### Computed maximum zone-centre phonon frequency without LO shift and minimum optical phonon frequency for a set of crystals that contain niobium

I calculated the maximum zone-centre phonon frequency without LO shift and minimum optical phonon frequency of 9 crystals that contain niobium with SevenNet-0, using SevenNet, and the values are collected below.

| crystal | structure | max. phonon at Γ, no LO shift (cm⁻¹) | min. optical phonon at Γ (cm⁻¹) |
|---|---|---|---|
| NbCuO3 | R3c | 781.05 | 29.8 |
| TaNbS5 | I4mm | 513.63 | -93.7 |
| Ba3Ti2NbO9 | P4/mmm | 481.67 | -208.6 |
| EuNb2O6 | P4/mmm | 722.56 | -67.6 |
| NbBiO4 | P-4m2 | 598.01 | -164.7 |
| Nb2Fe3Mo | R-3m | 297.58 | 86.4 |
| BaSr2Nb3O9 | P-3m1 | 653.25 | 57.1 |
| Ta2Nb2RuMoN6 | P-6 | 574.09 | -73.4 |
| Nb2W3 | I4/mmm | 167.54 | 42.4 |

The maximum zone-centre phonon frequency without LO shift ranges from 167.54 cm⁻¹ for Nb2W3 to 781.05 cm⁻¹ for NbCuO3. I find no clear link between the maximum zone-centre phonon frequency without LO shift and the minimum optical phonon frequency in this set. The phonon frequencies below include negative values where the frequency is imaginary. For those structures, this form is not stable.